This file covers 15 crystals of space group P3m1. Their density and formation energy are results of calculations with AM05 in SIESTA, not measured values.

| crystal | density (g/cm³) | formation energy (eV/atom) |
|---|---|---|
| Mg6Se5S | 3.013 | -1.2448 |
| YAlN2 | 4.233 | -1.4150 |
| Zn2NCl | 4.653 | -0.4070 |
| AlGaInAs3 | 4.841 | -0.3069 |
| Zn4Se3S | 4.941 | -0.6156 |
| MgCd3Te2Se2 | 5.126 | -0.5841 |
| In3As2P | 5.213 | -0.2262 |
| MoSiC2 | 5.364 | 0.1996 |
| RbTlSnF6 | 5.377 | -2.4687 |
| Co2NCl | 5.674 | -0.0741 |
| Si3PbC4 | 5.753 | 0.4090 |
| RbAu3PI | 7.205 | -0.1954 |
| Rb2KTa3O9 | 7.658 | -2.7080 |
| Hf3Ti3Si2C4 | 8.306 | -0.9145 |
| ZrHfTi2Nb2N6 | 8.364 | -1.7921 |

The density ranges from 3.013 g/cm³ for Mg6Se5S to 8.364 g/cm³ for ZrHfTi2Nb2N6. In this table, the formation energy and the density show no clear relation.